For 11 aluminium vacancies, the maximum shift of a host atom, defect formation energy and outward shift of the neighbours given below were obtained from PET-MAD-S 1.6 calculations carried out in UPET 0.3.1.

| crystal | crystal structure | defect | max. shift of a host atom (Å) | defect formation energy (eV) | mean outward shift of neighbours (Å) |
|---|---|---|---|---|---|
| AlCu | WC type | Al vacancy, cell of 35 atoms | 0.06 | 0.6 | -0.04 |
| AlIr | P3m1 | Al vacancy (site 3 of 4), −3% biaxial strain in the (0001) plane, cell of 31 atoms | 0.06 | 0.7 | -0.01 |
| BaAl4 | I4/mmm | Al vacancy (4-fold site), cell of 24 atoms | 0.12 | 0.9 | 0.03 |
| ScAl2 | cubic Laves | Al vacancy, cell of 23 atoms | 0.08 | 1.0 | -0.07 |
| LiAl2Pt | Heusler | Al vacancy, cell of 31 atoms | 0.71 | 1.5 | -0.32 |
| Ta3Al5 | Pmmm | Al vacancy (site 1 of 4), cell of 31 atoms | 0.07 | 1.9 | -0.03 |
| NbAl10Mo | P312 | Al vacancy (site 3 of 5), cell of 35 atoms | 0.05 | 1.9 | -0.02 |
| TiNb3Al2C2 | P3m1 | Al vacancy (next to 6 Al and 6 Nb), cell of 31 atoms | 0.04 | 3.1 | 0.00 |
| AlRu | CsCl type | Al vacancy, cell of 31 atoms | 0.05 | 3.3 | -0.05 |
| NbAlRu2 | Heusler | Al vacancy, cell of 31 atoms | 0.04 | 3.9 | 0.00 |
| Al2RhRu | Pm | Al vacancy (site 6 of 6), cell of 23 atoms | 0.04 | 4.2 | -0.01 |

A larger maximum shift of a host atom is, for most entries, accompanied by a lower defect formation energy. The Al vacancy in LiAl2Pt and the Al vacancy in AlCu run counter to this tendency. With 0.71 Å, the Al vacancy in LiAl2Pt has a larger maximum shift of a host atom than the Al vacancy in AlCu with 0.06 Å, but a higher defect formation energy: 1.5 eV compared with 0.6 eV. The comparison of the Al vacancy in ScAl2 with the Al vacancy in AlIr also departs from the trend. Although the maximum shift of a host atom of the Al vacancy in ScAl2 is larger (0.08 Å compared with 0.06 Å), its defect formation energy of 1.0 eV is higher than the 0.7 eV found for the Al vacancy in AlIr.

The pure elements serve as the reference for the exchanged atoms, and all defects are neutral.